Crystals of three elements: band gaps

We calculate the band gaps of 8 crystals of three elements with TPSS, using Quantum ESPRESSO, and collect the results in the table below. The structures come from a prior relaxation with r2SCAN+D3(BJ). Only the mean atomic mass derives from the formula itself, not from the calculations.

```
crystal,mean atomic mass (u),band gap (eV)
AgNO2 (Imm2),38,1.2
TaI2Cl2 (Immm),101,1.1
NbI2Cl2 (Immm),84,1.0
WMoS4 (P-6m2),68,0.9
HfMoS4 (P-6m2),67,0.0
ReMo3S8 (P-6m2),61,0.0
AgS2N (Imm2),46,0.0
Ta3ReS8 (P-6m2),82,0.0
```

Although the mean atomic mass of WMoS4 (68 u) is close to that of HfMoS4 (67 u), the two differ clearly in band gap, with 0.9 eV and 0.0 eV. The mean atomic mass and the band gap show no clear relation in this table. Separating the 5 crystals that contain sulfur from the rest gives mean values of band gap of 0.2 eV and 1.1 eV, respectively.